# Computed values of lattice parameter a, band gap and formation energy for crystals of space group P31m that contain phosphorus

The following values of lattice parameter a, band gap and formation energy were obtained from PBEsol calculations in Quantum ESPRESSO 7.5 for 8 crystals of space group P31m that contain phosphorus.

```
crystal,a (Å),band gap (eV),formation energy (eV/atom)
B6Sb3AsP2,5.9992,0.24,0.16
B6AsP2N3,5.0405,0.30,-0.20
Al3Ga3As2PN3,6.1380,0.00,-0.31
Al6SbAs3P2,6.9422,1.55,-0.42
AlGa5P6,6.6435,1.39,-0.43
Sc2AlGa3P5N,6.7055,0.22,-0.49
Sc2AlGa3P6,6.8526,1.41,-0.53
Al5GaP6,6.6753,1.60,-0.54
```

The formation energy broadly runs against the lattice parameter a: where the lattice parameter a is larger, the formation energy is mostly lower. An exception is found in Al6SbAs3P2 and Al5GaP6: although the lattice parameter a of Al6SbAs3P2 is larger (6.9422 Å against 6.6753 Å), its formation energy is higher than that of Al5GaP6 (-0.42 eV/atom against -0.54 eV/atom). The mean lattice parameter a is 6.0300 Å for the 4 crystals that contain arsenic and 6.7192 Å for the others. Among these crystals, the lattice parameter a of Al6SbAs3P2 is the largest, at 6.9422 Å. That of B6AsP2N3 is the smallest, at 5.0405 Å.